For 13 crystals of three elements, the volume per atom and formation energy were calculated with LDA using VASP 6.6.1. The results are collected in the following table.

| crystal | volume per atom (Å³) | formation energy (eV/atom) |
|---|---|---|
| Mg4Te3Se (P-43m) | 30.6 | -0.928 |
| Tl2TeCl6 (Fm-3m) | 25.7 | -0.945 |
| CaZn2Sb2 (P-3m1) | 23.9 | -0.451 |
| SrHfPt2 (Amm2) | 20.8 | -0.727 |
| LaCuSi (P6_3/mmc) | 20.3 | -0.604 |
| Mg2CdAg (Heusler) | 18.2 | -0.197 |
| Li2AgBi (Pm-3m) | 17.8 | -0.305 |
| HfTa3Si4 (Pmm2) | 15.8 | -0.356 |
| VMnS4 (Cmmm) | 15.6 | -0.755 |
| CoPd2Si6 (Immm) | 14.4 | -0.417 |
| GdScO3 (P3m1) | 12.1 | -3.828 |
| Ni3CuPt2 (P2/m) | 11.9 | -0.058 |
| NbVO4 (P-4m2) | 9.5 | -2.758 |

Comparing the columns for volume per atom and formation energy reveals no consistent trend. Although the volume per atom of GdScO3 (12.1 Å³) is close to that of Ni3CuPt2 (11.9 Å³), the two differ clearly in formation energy, with -3.828 eV/atom against -0.058 eV/atom.